In this exercise we work with 6 crystals of space group P-62m, whose volume per atom, maximum atomic spin moment and lattice parameter c were computed at the r2SCAN level in the unnamed plane-wave code. The mean atomic mass is not a calculated result: it follows directly from the formula.

| crystal | volume per atom (Å³) | mean atomic mass (u) | max. spin moment of an atom (μB) | c (Å) |
|---|---|---|---|---|
| VO | 9.75 | 33.47 | 1.054 | 2.9037 |
| Fe6Si2B | 10.71 | 44.67 | 2.496 | 2.9370 |
| Fe6Ge2B | 11.38 | 54.57 | 2.558 | 2.9839 |
| Fe6Ge2C | 11.11 | 54.70 | 2.489 | 2.9355 |
| FeCo5 | 10.84 | 58.42 | 2.820 | 4.0912 |
| GdMgGa | 22.96 | 83.76 | 7.093 | 4.4475 |

Sorting the crystals by maximum atomic spin moment gives exactly the same order as sorting them by lattice parameter c, without exception. Reading down the column, GdMgGa has the largest maximum atomic spin moment, 7.093 μB, and VO the smallest, 1.054 μB.